## Films that contain hafnium: work function and density of states near the Fermi level

Below are the work function and density of states near the Fermi level of 13 films that contain hafnium, as calculated using PBE in VASP. Before these calculations, all structures had been relaxed using PBEsol.

| crystal | crystal structure | film | work function (eV) | DOS within 0.2 eV of the Fermi level (states/eV per atom) |
|---|---|---|---|---|
| HfPtGe2(100) | Pmn2_1 | 7.6 Å | 4.3 | 0.56 |
| Hf2PtSi3(100) | – | 10 Å, Pt at the surface | 4.8 | 0.45 |
| Hf3C2N(001) | I4/mmm | 6.9 Å | 3.3 | 0.21 |
| HfTiNbN3(010) | Imm2 | 8.7 Å | 2.6 | 0.44 |
| HfCuGe(001) | I4/mmm | 20.0 Å | 3.4 | 0.38 |
| Hf4CN2(100) | I-4m2 | 11.3 Å | 3.0 | 0.49 |
| BaHfO2(11-20) | R3m | 3.7 Å | 2.3 | 0.55 |
| HfTi4N5(001) | Immm | 22.7 Å | 3.0 | 0.43 |
| HfTiN(010) | Cmmm | 15.0 Å | 3.6 | 0.75 |
| ZrHf2C3(001) | Immm | 19.6 Å | 3.6 | 0.27 |
| Hf3Ge2(100) | P4/mbm | 14.2 Å | 3.9 | 0.80 |
| HfGe2(001) | Cmcm | 9.4 Å | 4.2 | 0.35 |
| Hf2TiC3(010) | Immm | 9.0 Å | 4.1 | 0.16 |

Hf2PtSi3(100) shows the largest work function in the table, at 4.8 eV, whilst BaHfO2(11-20) shows the smallest, at 2.3 eV. For this set of crystals, knowing the work function gives little guide to the density of states near the Fermi level. The 5 crystals that contain nitrogen have a mean work function of 3.1 eV, against 3.8 eV for the remainder.